Computed band gap, density and mean nearest-neighbour distance of crystals that contain cadmium

Here are 8 crystals that contain cadmium with their band gap, density and mean nearest-neighbour distance. None of these numbers were measured. They come from PBEsol calculations run in the unnamed code.

```
crystal      structure  band gap (eV)  density (g/cm³)  mean nearest-neighbour distance (Å)
MgCdS2              Cm           2.01            3.536                                2.463
Mg4ZnCdO6           Pm           2.42            5.106                                2.116
Cd4Se3S           P3m1           0.58            5.475                                2.589
Ca2Cd3As3         P4mm           0.00            6.025                                2.906
YCdGe         P6_3/mmc           0.00            7.082                                2.807
Th2Cd           I4/mcm           0.00           11.239                                3.111
Th8Cd3Cu          P422           0.00           11.424                                3.035
ThLa2Cd3Ir3       Amm2           0.00           11.887                                2.867
```

Th2Cd has the largest mean nearest-neighbour distance in the table, at 3.111 Å. Mg4ZnCdO6 has the smallest, at 2.116 Å. There is a clear trend. A larger mean nearest-neighbour distance tends to come with a smaller band gap. A few crystals may break it.